### Maximum atomic spin moment, lattice parameter a and formation energy for a set of crystals of space group Cccm that contain oxygen

This table summarizes maximum atomic spin moment, lattice parameter a and formation energy of 9 crystals of space group Cccm that contain oxygen, as computed at the PBE+U level with VASP 6.6.1. Mean atomic mass is derived from composition, not from the calculations.

```
crystal	max. spin moment of an atom (μB)	a (Å)	mean atomic mass (u)	formation energy (eV/atom)
KLiFeO2	3.6	8.96	26.78	-1.635
RbLiCoO2	2.6	9.17	36.67	-1.543
RbLiNiO2	1.7	9.28	36.62	-1.421
KNaNiO2	1.8	9.41	30.56	-1.301
KNaMnO2	4.5	9.46	29.80	-1.691
RbCoAgO2	2.6	9.65	56.85	-0.969
CsNaCoO2	2.6	9.81	49.37	-1.372
RbFeAgO2	4.0	9.88	56.24	-1.080
RbK3Ni2O4	1.7	10.01	38.41	-1.147
```

A higher mean atomic mass mostly goes with a larger lattice parameter a, though not in every case. An exception is RbLiCoO2, whose mean atomic mass of 36.67 u exceeds that of KNaMnO2 (29.80 u), yet whose lattice parameter a (9.17 Å) is smaller than that of KNaMnO2 (9.46 Å). Across the set, lattice parameter a spans 8.96 Å (KLiFeO2) to 10.01 Å (RbK3Ni2O4). A mean lattice parameter a of 9.14 Å is found for the 3 crystals that contain lithium. The remaining crystals average 9.70 Å.